### Computed values of density, volume per atom and formation energy for crystals of space group P4/mbm

Listed in the table are the density, volume per atom and formation energy of 7 crystals of space group P4/mbm, computed with PET-MAD-S 1.6 using the UPET 0.3.1 code. Unlike the other columns, the mean atomic mass needs no calculation of this kind, since it is fixed by the formula.

\begin{tabular}{lrrrr}
\hline
crystal & mean atomic mass (u) & density (g/cm³) & volume per atom (Å³) & formation energy (eV/atom) \\
\hline
Na3SiH7 & 9.46 & 1.508 & 10.425 & -0.1363 \\
Rb3SiH7 & 26.50 & 2.787 & 15.791 & -0.2191 \\
K3SiH7 & 13.86 & 1.660 & 13.860 & -0.2250 \\
Mo3B2 & 61.89 & 8.989 & 11.433 & -0.4015 \\
Zr3Ga2 & 82.62 & 6.862 & 19.995 & -0.6228 \\
Hf3Ge2 & 136.15 & 12.113 & 18.665 & -0.7540 \\
La2Pd2Pb & 139.57 & 9.008 & 25.729 & -0.9046 \\
\hline
\end{tabular}

If you sort the table by formation energy, you will find that a higher formation energy generally means a lower mean atomic mass. Look at Rb3SiH7 and K3SiH7 to see that the rule is not strict: Rb3SiH7 has a higher formation energy (−0.2191 eV/atom against −0.2250 eV/atom), but a higher mean atomic mass (26.50 u against 13.86 u). It helps to split the table in two. Of the crystals, 3 contain silicon, and their mean formation energy is −0.1935 eV/atom, whereas the other crystals have a mean of −0.6707 eV/atom.